Below are the lattice parameter a and density of states near the Fermi level for 9 crystals of space group P6_3/mmc that contain carbon, calculated with PBEsol as implemented in SIESTA.

```
crystal  a (Å)  DOS within 0.2 eV of the Fermi level (states/eV per atom)
GaMo2C    3.03                                                      0.552
Nb2InC    3.16                                                      0.440
Nb2PbC    3.27                                                      0.428
Nb2GaC    3.12                                                      0.428
Nb2AlC    3.10                                                      0.395
Nb2GeC    3.22                                                      0.392
Nb2AsC    3.31                                                      0.365
Nb2PC     3.27                                                      0.321
Zr2CS     3.39                                                      0.205
```

The lattice parameter a spans from 3.03 Å for GaMo2C up to 3.39 Å for Zr2CS. There is a general tendency for the lattice parameter a to be smaller where the density of states near the Fermi level is higher, with some exceptions. One pair that goes against the trend is Nb2InC and Nb2AlC. The density of states near the Fermi level is 0.440 states/eV per atom for Nb2InC and 0.395 states/eV per atom for Nb2AlC, while the lattice parameter a is 3.16 Å and 3.10 Å, so the lattice parameter a of Nb2InC is larger despite its higher density of states near the Fermi level. The series Nb2AlC 3.10 Å, Nb2GaC 3.12 Å, Nb2InC 3.16 Å changes only one element, moving down a group, and the lattice parameter a increases each time.